For 12 single layers that contain tellurium, the table gives the energy above the bulk and mean nearest-neighbour distance as calculated with CHGNet 0.3.0+D3(BJ) in the chgnet package.

```
crystal,energy above the bulk (J/m²),mean nearest-neighbour distance (Å)
W2TeS3,0.53,2.4532
Ga2TeSe,0.41,2.5133
MoTeSe,0.62,2.6106
WTeSe,0.61,2.6186
As2Te3,0.54,2.7784
MnBi2Te2Se2,0.35,2.8732
Sb4Te3Se3,0.38,2.8957
MnBi2Te4,0.34,2.9427
Sb2Te2Se,0.39,2.9740
Sb2Te3,0.38,3.0248
BiSbTe3,0.37,3.0391
Bi2Te3,0.37,3.1056
```

- At 3.1056 Å, the mean nearest-neighbour distance of Bi2Te3 is the largest in the table. At 2.4532 Å, that of W2TeS3 is the smallest.
- Mean nearest-neighbour distance and energy above the bulk mostly run opposite: a larger mean nearest-neighbour distance usually comes with a lower energy above the bulk.
- Sb2Te3 goes against this: its mean nearest-neighbour distance is larger than that of MnBi2Te2Se2 (3.0248 Å against 2.8732 Å), yet its energy above the bulk is higher (0.38 J/m² against 0.35 J/m²).